Crystals of three elements: density of states near the Fermi level and maximum atomic spin moment

Calculations with LDA in CP2K provided the density of states near the Fermi level and maximum atomic spin moment for the 8 crystals of three elements in the following table. All calculations use structures relaxed beforehand with rVV10.

| crystal | structure | DOS within 0.2 eV of the Fermi level (states/eV per atom) | max. spin moment of an atom (μB) |
|---|---|---|---|
| V2Pb2Te5 | P-3m1 | 0.827 | 2.64 |
| V2Ge2Te5 | P-3m1 | 0.858 | 2.55 |
| MnGa2S4 | P-3m1 | 0.168 | 4.59 |
| V2Sn2Te5 | P-3m1 | 0.812 | 2.65 |
| VSnS4 | C2/m | 0.500 | 0.86 |
| ZrMoS4 | P2/m | 0.697 | 0.00 |
| Ga2CoS4 | P-3m1 | 0.244 | 0.90 |
| ZrMoSe4 | P2/m | 0.678 | 0.00 |

Sorting the entries by density of states near the Fermi level gives no recognizable pattern in the maximum atomic spin moment. Replacing one element by the next heavier member of its group does not move the density of states near the Fermi level consistently one way: V2Ge2Te5 0.858 states/eV per atom, V2Sn2Te5 0.812 states/eV per atom, V2Pb2Te5 0.827 states/eV per atom.